Using Quantum ESPRESSO with PBEsol, the band gap and formation energy were calculated for 14 crystals that contain gallium, and the results are gathered in the table. Note on the columns: the mean atomic mass is derived from the formula, not from the calculations.

| crystal | band gap (eV) | formation energy (eV/atom) | mean atomic mass (u) |
|---|---|---|---|
| GaIn3BiAs3 (Amm2) | 0.00 | −0.0717 | 105.99 |
| GaSb (zinc blende) | 0.00 | −0.1214 | 95.74 |
| Ga3In3Sb2As4 (Pm) | 0.00 | −0.1567 | 91.40 |
| Ga2Pd (antifluorite) | 0.00 | −0.4519 | 81.96 |
| Ga2InSbAsP (Pmm2) | 0.00 | −0.1871 | 80.32 |
| GaIn2N3 (Cmcm) | 0.16 | −0.0415 | 56.90 |
| Sr2GaSbO6 (P4/mcc) | 1.23 | −2.2750 | 46.27 |
| AlGaIn2O6 (R-3) | 1.95 | −2.0136 | 42.23 |
| Sc2Ga3InN6 (P31m) | 1.93 | −0.8414 | 41.50 |
| Sc4AlGaIn2N8 (Cm) | 0.97 | −1.1511 | 38.64 |
| Al4GaAsP4 (Cm) | 1.36 | −0.5135 | 37.65 |
| Sc2Al4GaBN8 (I-4m2) | 2.55 | −1.1883 | 24.40 |
| GaB2N3 (P3m1) | 2.54 | −0.7414 | 22.23 |
| Li6GaCu (P-6m2) | 0.00 | −0.0685 | 21.86 |

Of all entries, GaIn2N3 shows the highest formation energy, −0.0415 eV/atom, and Sr2GaSbO6 the lowest, −2.2750 eV/atom. Looking down the table, the crystals with a higher formation energy mostly show a smaller band gap. Still, there are departures from the trend, such as GaB2N3 and Sr2GaSbO6. Here GaB2N3 has the higher formation energy, at −0.7414 eV/atom against −2.2750 eV/atom, while its band gap is larger, at 2.54 eV against 1.23 eV. We see a further exception when comparing GaIn2N3 with Ga3In3Sb2As4. The formation energy is higher for GaIn2N3 than for Ga3In3Sb2As4 (−0.0415 eV/atom and −0.1567 eV/atom), whereas the band gap of GaIn2N3, 0.16 eV, is larger than the 0.00 eV of Ga3In3Sb2As4. Of the crystals in the table, 4 contain aluminium. Their mean formation energy is −1.2166 eV/atom, against −0.4957 eV/atom for the others.